For 7 crystals of four elements, the density and bulk modulus were calculated with LDA, using SIESTA 5.4.2. The table collects the results.

```
crystal              density (g/cm³)  bulk modulus (GPa)
AlCd2AgTe4 (I-42m)             5.771               51.04
Zn4Hg2Te3Se3 (P3m1)            6.777               65.00
Zn5Hg2TeS6 (R3m)               5.717               73.11
Ca2MgSbN (P4/mmm)              4.059               74.47
ZnCdHgS3 (P3m1)                5.952               79.99
Ca2WMoO8 (I-4)                 5.558              100.77
BaSrNb2O6 (P4/mmm)             6.486              206.50
```

The bulk modulus ranges from 51.04 GPa for AlCd2AgTe4 to 206.50 GPa for BaSrNb2O6. The bulk modulus does not follow the density in any clear way within this set. A mean bulk modulus of 63.05 GPa holds for the 3 crystals that contain tellurium, against 115.43 GPa for the rest.